**Point defects in crystals that contain selenium: change in volume per atom, distance to the site's neighbours and density of states near the Fermi level**

This table covers 6 point defects in crystals that contain selenium. For each, it gives the change in volume per atom, distance to the site's neighbours and density of states near the Fermi level, calculated with PBE+D3(BJ) in GPAW.

\begin{tabular}{lrrrrr}
\hline
crystal & crystal structure & defect & change in volume (\%) & mean distance to neighbours (Å) & DOS within 0.4 eV of the Fermi level (states/eV per atom) \\
\hline
Nb2SeS3 & P3m1 & As-doped, cell of 24 atoms & -1.5 & 2.62 & 0.700 \\
Pt2Se3S & P3m1 & 16.7\% I & 5.5 & 2.78 & 0.357 \\
Pt4Te4Se3S & P3m1 & 25\% As & -3.0 & 2.54 & 0.349 \\
TaSnSe2S2 & P3m1 & 25\% Cl & -0.2 & 2.62 & 0.340 \\
PtSnSe4 & P-3m1 & 25\% P & -5.6 & 2.40 & 0.317 \\
NbWSe2S2 & P3m1 & 25\% Cl & -1.4 & 2.52 & 0.198 \\
\hline
\end{tabular}

The highest density of states near the Fermi level in the table belongs to As-doped Nb2SeS3 (0.700 states/eV per atom). The lowest density of states near the Fermi level belongs to NbWSe2S2 with 25% Cl (0.198 states/eV per atom). Crystals with a higher density of states near the Fermi level tend to have a larger distance to the site's neighbours. Compare As-doped Nb2SeS3 with Pt2Se3S with 16.7% I. The density of states near the Fermi level of As-doped Nb2SeS3 is higher, at 0.700 states/eV per atom against 0.357 states/eV per atom. But its distance to the site's neighbours is smaller, at 2.62 Å against 2.78 Å.